Using UPET with PET-OMat-S, we computed elastic constant C12, mean nearest-neighbour distance and elastic constant C13 for 19 crystals of space group P3m1. The values follow.

```
crystal     C12 (GPa)  mean nearest-neighbour distance (Å)  C13 (GPa)
ZrHfRuN3        154.0                               2.2020        194
TiTaW           147.6                               2.7414        151
NiPtRuSi6       116.6                               2.3946        129
ZrWSi            88.5                               2.5390        125
TiTa2NbCo8      133.1                               2.4833        119
Mn2Co5Pt3        99.4                               2.4970        108
Co7Ir3          125.1                               2.5093        104
MgCuO2          143.1                               2.0329         97
Al3NiPd          87.0                               2.4862         72
FeNiMo          223.9                               2.5460         72
AlB2PN2         154.1                               1.6565         64
HfSi5C6         125.4                               1.9206         61
Al3NiCu          77.1                               2.4385         52
VSiSnC           26.3                               2.0860         45
Mg2ZnCdSe4       37.1                               2.5680         31
Si5Pb3C4         44.1                               2.0682         30
Zn6TeSe5         39.0                               2.4985         29
SiSn2Pb5         26.1                               2.8770         25
Si2Sn3C3         56.2                               2.0796         16
```

- A higher elastic constant C12 mostly goes with a higher elastic constant C13.
- This does not hold for AlB2PN2 and NiPtRuSi6. Although AlB2PN2 has the higher elastic constant C12 (154.1 GPa against 116.6 GPa), its elastic constant C13 of 64 GPa is lower than the 129 GPa of NiPtRuSi6.
- Mean elastic constant C12: 36.2 GPa for the 3 crystals that contain tin, 112.2 GPa for the others.
- Similar elastic constant C12, different elastic constant C13: ZrHfRuN3 has 154.0 GPa and 194 GPa, AlB2PN2 has 154.1 GPa and 64 GPa.